Computed layer spacing, mean nearest-neighbour distance and energy above the bulk for a set of sheets that contain oxygen

For each of 10 sheets that contain oxygen, the layer spacing, mean nearest-neighbour distance and energy above the bulk were calculated using PET-MAD-S 1.6+D3(BJ) as implemented in UPET, and the results are collected in the following table.

| crystal | layer spacing (Å) | mean nearest-neighbour distance (Å) | energy above the bulk (J/m²) |
|---|---|---|---|
| AgBiCl2O | 6.41 | 2.43 | 0.916 |
| WMoO4 | 5.25 | 2.01 | 0.445 |
| In2BrClO2 | 8.32 | 2.29 | 0.237 |
| CdPb3O4 | 8.92 | 2.28 | 0.443 |
| PtO2 | 4.08 | 2.03 | 0.449 |
| SnO2 | 4.47 | 2.09 | 0.350 |
| CdBiClO2 | 5.92 | 2.22 | 1.007 |
| Bi2BrClO2 | 7.84 | 2.58 | 0.397 |
| Bi2S2O | 13.89 | 2.49 | 0.591 |
| BiIO | 9.08 | 2.68 | 0.279 |

Across the table, the mean nearest-neighbour distance is largest for BiIO (2.68 Å) and smallest for WMoO4 (2.01 Å). On the whole, the mean nearest-neighbour distance tends to be larger where the layer spacing is larger. A comparison of CdPb3O4 and AgBiCl2O runs against this tendency. CdPb3O4 has the larger layer spacing of the two (8.92 Å against 6.41 Å), while its mean nearest-neighbour distance (2.28 Å) is smaller than that of AgBiCl2O (2.43 Å).